Density, band gap and lattice parameter a computed for crystals of space group P4mm that contain oxygen

The density, band gap and lattice parameter a given below for 8 crystals of space group P4mm that contain oxygen come from calculations with LDA in CP2K 2026.2. The densities here are likely slightly too high, since LDA usually gives volumes slightly smaller than measured.

| crystal | density (g/cm³) | band gap (eV) | a (Å) |
|---|---|---|---|
| MgCdPb2O4 | 7.633 | 0.94 | 4.023 |
| ZrTiPb2O6 | 8.290 | 1.62 | 3.958 |
| ZnSn5O6 | 6.299 | 0.35 | 3.794 |
| CaZrI2O2 | 5.442 | 0.87 | 3.764 |
| CoBiO3 | 9.579 | 0.00 | 3.670 |
| CoSbO3 | 7.105 | 0.00 | 3.630 |
| CoAsO3 | 6.041 | 0.00 | 3.540 |
| CoPO3 | 4.751 | 0.00 | 3.514 |

- The band gap and the lattice parameter a broadly rise together: a larger band gap usually comes with a larger lattice parameter a.
- ZrTiPb2O6 and MgCdPb2O4 go against this tendency: with a band gap of 1.62 eV, ZrTiPb2O6 exceeds MgCdPb2O4 (0.94 eV) in this respect, yet its lattice parameter a, 3.958 Å, is smaller than that of MgCdPb2O4, 4.023 Å.
- Averaged over the 4 crystals that contain cobalt, the band gap is 0.00 eV, whereas the remaining crystals average 0.95 eV.